The following 9 crystals of space group I-42m are shown with band gap and effective electron mass. The calculations used SCAN and were run in GPAW. All calculations start from structures relaxed with r2SCAN. The mean atomic mass is not a calculated result. It follows from the formula.

| crystal | mean atomic mass (u) | band gap (eV) | electron mass (mₑ) |
|---|---|---|---|
| TiZnCu2Se4 | 70 | 0.60 | 1.17 |
| ZrZnCu2Se4 | 75 | 1.01 | 0.63 |
| Mg2AlCuTe4 | 81 | 1.84 | 0.17 |
| Mg2AlCuSe4 | 57 | 1.91 | 0.18 |
| Li2GaInS4 | 41 | 2.48 | 0.25 |
| Mg2AlCuS4 | 33 | 2.59 | 0.25 |
| BaZr2SnO6 | 53 | 3.02 | 0.51 |
| BaSrZr2O6 | 50 | 4.07 | 0.70 |
| BaCaZr2O6 | 46 | 4.27 | 0.99 |

Of these crystals, BaCaZr2O6 has the largest band gap, at 4.27 eV. TiZnCu2Se4 has the smallest band gap, at 0.60 eV. Where the band gap is larger, the mean atomic mass is mostly lower.

An exception is Mg2AlCuTe4. It has a larger band gap than TiZnCu2Se4 (1.84 eV and 0.60 eV), yet a higher mean atomic mass (81 u and 70 u). BaZr2SnO6 and Li2GaInS4 likewise do not follow the tendency. With 3.02 eV, the band gap of BaZr2SnO6 is larger than the 2.48 eV of Li2GaInS4. Its mean atomic mass of 53 u is nonetheless higher than 41 u.